## Calculated elastic constant C44 and mean nearest-neighbour distance of crystals of space group F-43m

In this exercise we work with 10 crystals of space group F-43m, whose elastic constant C44 and mean nearest-neighbour distance were computed at the EAM level in LAMMPS.

| crystal | C44 (GPa) | mean nearest-neighbour distance (Å) |
|---|---|---|
| AlCuAgPt | 41.4 | 2.6765 |
| AlNiCuAg | 45.2 | 2.6500 |
| TiCu2Au | 55.6 | 2.6919 |
| TiCoPtMo | 76.5 | 2.6916 |
| AlNiWMo | 65.0 | 2.7176 |
| FeCoAgPb | 29.9 | 2.8117 |
| TaAlWMo | 83.0 | 2.8018 |
| CoNi2Mo | 96.3 | 2.5341 |
| TaNiWMo | 103.5 | 2.7091 |
| TiTaAlMo | 65.8 | 2.8335 |

Reading down the column, TiTaAlMo has the largest mean nearest-neighbour distance, 2.8335 Å, and CoNi2Mo the smallest, 2.5341 Å. Within this table, elastic constant C44 and mean nearest-neighbour distance show no clear relation.